I ran PET-MAD-S 1.6+D3(BJ) calculations in UPET for 14 selenium-doped crystals. The table gives their substitution energy, distance to the site's neighbours and change in volume per atom.

| crystal | crystal structure | defect | substitution energy (eV) | mean distance to neighbours (Å) | change in volume (%) |
|---|---|---|---|---|---|
| SiS2 | CdI2 type | Se-doped, cell of 54 atoms | 0.58 | 2.4163 | 1.0 |
| WMo3S8 | Pmm2 | Se-doped, cell of 24 atoms | 0.50 | 2.5077 | 0.9 |
| TiS2 | CdI2 type | Se-doped, cell of 27 atoms | 0.45 | 2.5401 | 0.8 |
| WMoTeS3 | P3m1 | Se-doped, cell of 36 atoms | 0.41 | 2.5318 | 0.7 |
| CoAsS | P2_13 | Se-doped, cell of 24 atoms | 0.30 | 2.3347 | 0.4 |
| BiSBr | Pnma | Se-doped, cell of 24 atoms | 0.23 | 2.7951 | 1.1 |
| YScPt2Bi2 | P-4m2 | Se-doped, cell of 24 atoms | -0.02 | 2.7580 | -1.0 |
| AlP | zinc blende | Se-doped, cell of 54 atoms | -0.40 | 2.5006 | 0.4 |
| In6AsP5 | Cm | Se-doped, cell of 24 atoms | -0.42 | 2.7138 | 1.3 |
| VAg3Te4 | P-43m | Se-doped, cell of 32 atoms | -0.43 | 2.5341 | -0.8 |
| InAlSb2 | P3m1 | Se-doped, cell of 36 atoms | -0.58 | 2.7456 | -0.7 |
| Al3Ga3Sb5As | Cm | Se-doped, cell of 24 atoms | -0.70 | 2.5960 | -1.5 |
| AlGaSbAs | P3m1 | Se-doped, −2% biaxial strain in the (0001) plane, cell of 36 atoms | -0.81 | 2.5379 | -0.5 |
| MoTeS | P-3m1 | Se-doped, cell of 24 atoms | -0.85 | 2.5112 | -1.3 |

The change in volume per atom ranges from -1.5 % for Se-doped Al3Ga3Sb5As to 1.3 % for Se-doped In6AsP5. Crystals with a larger change in volume per atom mostly have a higher substitution energy as well. It is a tendency, not a strict rule.

Se-doped In6AsP5 and Se-doped WMoTeS3 go against this. Se-doped In6AsP5 has the larger change in volume per atom, 1.3 % against 0.7 %. Yet its substitution energy is lower, -0.42 eV against 0.41 eV. Likewise, Se-doped BiSBr and Se-doped TiS2 do not follow it. For change in volume per atom, Se-doped BiSBr comes out at 1.1 % and Se-doped TiS2 at 0.8 %, so Se-doped BiSBr has the larger change in volume per atom. For substitution energy, Se-doped BiSBr gives 0.23 eV and Se-doped TiS2 gives 0.45 eV, so the substitution energy of Se-doped BiSBr is lower. 3 crystals in the table contain antimony. Their mean change in volume per atom is -0.9 %, against 0.3 % for the others. These are neutral defects. The energies are given for atoms exchanged with the pure elements.